# Computed volume per atom and density of crystals that contain tin

For 14 crystals that contain tin, the volume per atom and density were computed with VASP using TM. The values are collected in the table below.

| crystal | volume per atom (Å³) | density (g/cm³) |
|---|---|---|
| AuSn (NiAs type) | 22.4 | 11.701 |
| Mo3Sn (Pm-3n) | 16.4 | 10.263 |
| Ni5AuSn6 (R-3) | 17.5 | 9.493 |
| Fe2NiSn (F-43m) | 13.1 | 9.145 |
| AuSn4 (Ccce) | 24.5 | 9.115 |
| Sn2Bi2O7 (Fd-3m) | 13.8 | 8.409 |
| La2SnPbO2 (P4mm) | 23.3 | 7.549 |
| SnO2 (rutile) | 12.3 | 6.780 |
| LaSnO (P4/nmm) | 22.8 | 6.642 |
| Ba2SnO4 (I4/mmm) | 16.5 | 6.576 |
| GeSnO3 (cubic perovskite) | 13.1 | 6.091 |
| Ag2HgSnSe2S2 (Fmm2) | 26.0 | 6.052 |
| Si3SnO8 (Cmmm) | 8.9 | 5.148 |
| Li2SnTe3 (Imm2) | 31.4 | 4.540 |

- Across these crystals, density and volume per atom appear to vary independently of one another.
- The density follows directly from two quantities: the mean atomic mass and the volume per atom. Their ratio, in u per Å³, times 1.6605 is the density in g/cm³.
- A close match in volume per atom does not guarantee a similar density. For Mo3Sn and Ba2SnO4, the volume per atom is 16.4 Å³ and 16.5 Å³, whereas the density is 10.263 g/cm³ and 6.576 g/cm³.
- Of the crystals listed, 3 contain gold. Their mean density is 10.103 g/cm³, against 7.018 g/cm³ for the remainder.